Crystals of space group R-3m that contain nitrogen: mean nearest-neighbour distance, elastic constant C11, formation energy and Young's modulus

For 9 crystals of space group R-3m that contain nitrogen I computed the mean nearest-neighbour distance, elastic constant C11, formation energy and Young's modulus using PET-OMat-S as implemented in UPET. The values are collected below.

| crystal | mean nearest-neighbour distance (Å) | C11 (GPa) | formation energy (eV/atom) | Young's modulus (GPa) |
|---|---|---|---|---|
| SiGe5N8 | 1.92 | 487.67 | -0.1640 | 417.68 |
| ScAl4Ga3N8 | 2.07 | 458.72 | -0.8537 | 362.91 |
| Sc5Al2N7 | 2.19 | 407.80 | -1.7079 | 353.64 |
| Hf2PN | 2.38 | 310.22 | -1.3981 | 276.20 |
| Nb5CN4 | 2.21 | 407.32 | -0.8492 | 275.63 |
| Ti2PN | 2.24 | 304.18 | -1.3427 | 262.70 |
| Zr2PN | 2.41 | 296.80 | -1.4785 | 260.25 |
| Y4InN5 | 2.43 | 301.48 | -1.3861 | 240.03 |
| Al5P2N3 | 2.18 | 238.74 | -0.6029 | 196.99 |

Crystals with a higher elastic constant C11 mostly have a higher Young's modulus as well, though not without exceptions. An exception I find is Nb5CN4, whose elastic constant C11 (407.32 GPa) is higher than that of Hf2PN (310.22 GPa) while its Young's modulus (275.63 GPa) is lower than that of Hf2PN (276.20 GPa).